Crystals that contain sodium compared by band gap and mean nearest-neighbour distance

For 10 crystals that contain sodium we calculated the band gap and mean nearest-neighbour distance with PBE, using VASP 6.6.1. The results are collected in the table below.

| crystal | band gap (eV) | mean nearest-neighbour distance (Å) |
|---|---|---|
| NaGaCd2 (F-43m) | 0.000 | 3.0802 |
| Na2Ca2SbAs (Pmm2) | 0.000 | 2.9464 |
| NaS (zinc blende) | 0.000 | 2.7470 |
| NaLi2CuMoSe4 (P-42m) | 0.000 | 2.5378 |
| KNaPbN2 (P-4m2) | 0.000 | 2.4684 |
| Cs2NaInF6 (Fm-3m) | 5.284 | 2.3701 |
| NaLuZr2O6 (Fm-3m) | 2.203 | 2.2272 |
| Na3SbO3 (I-43m) | 3.095 | 2.1720 |
| NaScTi2O6 (I-42m) | 2.084 | 2.0340 |
| Na2TeO4 (Fddd) | 2.280 | 1.9914 |

The table shows an inverse tendency between mean nearest-neighbour distance and band gap. A larger mean nearest-neighbour distance mostly comes with a smaller band gap. A counterexample: Cs2NaInF6 (mean nearest-neighbour distance 2.3701 Å, band gap 5.284 eV) and NaScTi2O6 (mean nearest-neighbour distance 2.0340 Å, band gap 2.084 eV). The mean nearest-neighbour distance of Cs2NaInF6 is larger, yet its band gap is larger.

Whether all of these crystals can be made is not something these calculations show, and a few exist only on paper.